**Table of volume per atom and band gap for crystals that contain potassium**

Here you find 12 crystals that contain potassium. For each of them, the volume per atom and band gap were calculated with PBEsol in the unnamed plane-wave code, and the table shows the results.

| crystal | structure | volume per atom (Å³) | band gap (eV) |
|---|---|---|---|
| KAg | CsCl type | 31.6 | 0.0 |
| KNbO3 | cubic perovskite | 12.7 | 1.5 |
| KCaHfBiO6 | F-43m | 13.9 | 1.7 |
| KCaInWO6 | Imm2 | 13.2 | 2.9 |
| KH | NiAs type | 22.0 | 3.2 |
| KZnF3 | Cmmm | 13.3 | 3.7 |
| KI | rock salt | 43.0 | 3.9 |
| KBr | zinc blende | 48.9 | 4.3 |
| KCl | CsCl type | 26.1 | 5.0 |
| K2NaInF6 | Fm-3m | 15.8 | 5.4 |
| KB3H8 | Cmcm | 9.5 | 5.5 |
| KF | rock salt | 18.7 | 6.2 |

The band gap and the volume per atom vary here without any evident relation to each other.